Crystals that contain zirconium, with mean nearest-neighbour distance, transverse speed of sound and Young's modulus

This table holds calculated mean nearest-neighbour distance, transverse speed of sound and Young's modulus for 17 crystals that contain zirconium. The method is MACE-MPA-0, and the program is MACE. Unlike the other columns, the mean atomic mass is taken from the formula alone. Calculations of this kind do not show whether all of these crystals can be made, and some of them exist only on paper.

```
crystal        structure  mean nearest-neighbour distance (Å)  transverse speed of sound (km/s)  Young's modulus (GPa)  mean atomic mass (u)
ZrGeO4              C2/m                                1.859                              2.33                     71                 37.98
Zr3HfS8               Pm                                2.582                              2.68                     88                 59.05
Zr2SiPb           Pmn2_1                                2.751                              2.30                    110                104.43
ZrSnC2              P3m1                                2.175                              2.66                    115                 58.49
ZrNi3Si3Ge            Pm                                2.359                              2.67                    119                 53.02
NaZr2BiO6             R3                                2.138                              3.08                    145                 51.04
Ba4Zr2SnPbO12     I4/mmm                                2.290                              3.31                    186                 62.48
Zr3MoSi2            Fmm2                                2.699                              3.41                    194                 70.97
ZrHfGe2O8          I-4m2                                1.826                              3.51                    203                 45.25
ZrHfCoNi3Si4          P2                                2.379                              3.35                    216                 61.71
ZrHfTiNbO8          Pmmm                                2.051                              3.74                    224                 44.87
Ba4Zr2HfTiO12     I4/mmm                                2.233                              3.74                    228                 57.51
ZrTi2VSi8           Pmm2                                2.503                              4.65                    231                 38.55
Zr3NbO8           I4/mmm                                2.204                              3.82                    238                 41.21
ZrMo2N3           Cmc2_1                                2.175                              3.84                    316                 54.19
ZrHf5N6             C2/m                                2.246                              3.20                    334                 88.98
ZrNbCN            P4/nmm                                2.207                              4.51                    383                 52.54
```

Crystals with a higher Young's modulus mostly have a higher transverse speed of sound too. ZrHf5N6 and ZrHfTiNbO8 go against this. ZrHf5N6 has the higher Young's modulus, 334 GPa to 224 GPa, while its transverse speed of sound of 3.20 km/s is lower than the 3.74 km/s of ZrHfTiNbO8. If we group by whether the crystals contain titanium, the 3 that do average 4.04 km/s in transverse speed of sound, and the others 3.19 km/s.